The table lists 14 crystals that contain tin. For each one it gives the mean nearest-neighbour distance, elastic constant C44, transverse speed of sound and elastic constant C12. All values were calculated with MACE-MPA-0 in MACE.

| crystal | structure | mean nearest-neighbour distance (Å) | C44 (GPa) | transverse speed of sound (km/s) | C12 (GPa) |
|---|---|---|---|---|---|
| Ge2Sn5Pb3 | R3m | 2.8017 | 8.0 | 1.183 | 27.9 |
| Mn2CdFe4Sn | R-3m | 2.5790 | 35.8 | 2.165 | 84.4 |
| Mg3ZnSn2O8 | R-3m | 2.0255 | 55.9 | 3.533 | 103.2 |
| ZrSn3S8 | R-3m | 2.5956 | 19.7 | 2.361 | 22.8 |
| SrSn3 | Cu3Au type | 3.4481 | 23.8 | 1.725 | 26.6 |
| Si8SnC | R3m | 2.2573 | 26.2 | 3.209 | 54.4 |
| Ge2SnC | R3m | 2.1591 | 29.8 | 2.376 | 79.5 |
| MgSnSe2 | P4/mmm | 2.9056 | 16.3 | 2.080 | 44.4 |
| LiCo2Sn | Heusler | 2.5808 | 85.3 | 2.612 | 86.0 |
| Sr2ZrSnO6 | P4/mmm | 2.2320 | 70.9 | 3.870 | 110.9 |
| MgSnSeC | R3m | 2.2640 | 4.8 | 1.944 | 33.3 |
| HfSnO3 | cubic perovskite | 2.2427 | 52.8 | 2.974 | 91.6 |
| Mn2ReSnC | P4/mmm | 2.1614 | 46.9 | 2.400 | 85.5 |
| Sn2SeO3 | R-3m | 2.2361 | 39.7 | 2.518 | 50.7 |

Crystals with a higher transverse speed of sound tend to have a higher elastic constant C44 as well. Compare Si8SnC (transverse speed of sound 3.209 km/s, elastic constant C44 26.2 GPa) with Mn2ReSnC (transverse speed of sound 2.400 km/s, elastic constant C44 46.9 GPa). Si8SnC has the higher transverse speed of sound, yet the lower elastic constant C44. Likewise, Mg3ZnSn2O8 does not follow the trend when set against LiCo2Sn. Its transverse speed of sound is higher (3.533 km/s versus 2.612 km/s). But its elastic constant C44 is lower (55.9 GPa versus 85.3 GPa). Split the table into two groups. The 4 crystals that contain oxygen have a mean transverse speed of sound of 3.224 km/s. The rest have a mean of 2.206 km/s.